# Calculated maximum gap near the Fermi level and distance to the site's neighbours of point defects in crystals that contain oxygen

The following table holds calculated maximum gap near the Fermi level and distance to the site's neighbours for 6 point defects in crystals that contain oxygen. We run all calculations with r2SCAN+rVV10+SOC in the unnamed code.

| crystal | crystal structure | defect | max. gap near the Fermi level (eV) | mean distance to neighbours (Å) |
|---|---|---|---|---|
| NbAlO4 | C2/m | 16.7% Ga | 4.02 | 1.9664 |
| TiO2 | I4_1/amd | 5.56% Pd | 1.97 | 1.9770 |
| PbO2 | Pa-3 | 25% Ge | 1.46 | 1.9246 |
| PbO | P6_3mc | Sb-doped, cell of 32 atoms | 1.45 | 2.0704 |
| ZnO | zinc blende | 3.7% Pb | 0.90 | 2.2738 |
| GaAgO2 | R-3m | Pb-doped, cell of 52 atoms | 0.68 | 2.1950 |

Most crystals that have a larger maximum gap near the Fermi level show a smaller distance to the site's neighbours. Compare NbAlO4 with 16.7% Ga with PbO2 with 25% Ge: NbAlO4 with 16.7% Ga has the larger maximum gap near the Fermi level, 4.02 eV against 1.46 eV, while its distance to the site's neighbours of 1.9664 Å is larger than the 1.9246 Å of PbO2 with 25% Ge. The maximum gap near the Fermi level ranges from 0.68 eV for Pb-doped GaAgO2 to 4.02 eV for NbAlO4 with 16.7% Ga.